## Crystals that contain sulfur: mean nearest-neighbour distance, density and minimum direct gap

All of the numbers in the following table come from calculations with AM05+U, run in VASP. They give the mean nearest-neighbour distance, density and minimum direct gap of 10 crystals that contain sulfur.

| crystal | mean nearest-neighbour distance (Å) | density (g/cm³) | minimum direct gap (eV) |
|---|---|---|---|
| MgZn3Se2S2 (P3m1) | 2.365 | 4.28 | 2.0 |
| Zn2Cd2SeS3 (P3m1) | 2.407 | 4.88 | 1.4 |
| GaCuSeS (Cc) | 2.313 | 5.08 | 1.2 |
| Zn2CdS3 (P3m1) | 2.323 | 4.57 | 1.8 |
| Zn3CdSe2S2 (P3m1) | 2.371 | 5.01 | 1.6 |
| ZnS (R3m) | 2.306 | 4.28 | 2.7 |
| Zn2Pb2SeS3 (P3m1) | 2.499 | 5.73 | 1.2 |
| Li3NbS4 (P-43m) | 2.375 | 1.76 | 3.1 |
| NbAg3S4 (P-43m) | 2.402 | 4.27 | 2.0 |
| Zn3HgSe2S2 (P3m1) | 2.373 | 5.81 | 0.9 |

If we sort the table by density, Zn3HgSe2S2 comes out on top with 5.81 g/cm³, and Li3NbS4 sits at the bottom with 1.76 g/cm³. There is a clear inverse trend between the density and the minimum direct gap. On the whole, the crystals with a higher density show a smaller minimum direct gap. An exception can be found in ZnS and NbAg3S4. With 4.28 g/cm³, ZnS has a higher density than NbAg3S4 with 4.27 g/cm³, yet its minimum direct gap (2.7 eV) is larger than the minimum direct gap of NbAg3S4 (2.0 eV). It can also help to split the table into groups. The 6 crystals that contain selenium have a mean density of 5.13 g/cm³, while the rest have a mean of 3.72 g/cm³.